Formation energy and band gap across crystals that contain yttrium

Calculations with r2SCAN, run in GPAW 26.7.0, supply the formation energy and band gap of the 15 crystals that contain yttrium in the table. The mean atomic mass in the table follows from the formula and not from the calculations.

```
crystal,formation energy (eV/atom),mean atomic mass (u),band gap (eV)
LaYSc2O6 (R32),-3.79,41.4,4.56
LaYTaNbO8 (P2),-3.49,52.5,4.07
Y2TaNbO8 (Immm),-3.37,48.3,2.79
YAl2BiO6 (P-3m1),-2.78,44.8,2.32
Y4AsPSe3 (P-6m2),-1.67,77.6,0.00
LaYN2 (P4/mmm),-1.65,64.0,0.00
YTe (NiAs type),-1.56,108.3,0.00
YSc2InN4 (Cmmm),-1.50,43.7,1.16
YPtAs (half-Heusler),-1.28,119.6,0.00
YAlAs2 (P3m1),-0.83,66.4,1.32
Y3In4N7 (C2/m),-0.81,58.9,1.61
YAlIn2N4 (P1),-0.81,50.2,1.35
YAlIn2N4 (Ama2),-0.79,50.2,1.04
YTlAu2 (Heusler),-0.64,171.8,0.00
YCo3 (R-3m),-0.13,66.4,0.00
```

Of the crystals in the table, 4 contain oxygen. Their mean band gap is 3.44 eV, against 0.59 eV for the remainder. A larger band gap usually goes with a lower mean atomic mass, although the trend is not strict. Compare LaYTaNbO8 with YSc2InN4: the band gap of LaYTaNbO8, 4.07 eV, exceeds that of YSc2InN4, 1.16 eV, yet the mean atomic mass of LaYTaNbO8, 52.5 u, is higher than the 43.7 u of YSc2InN4.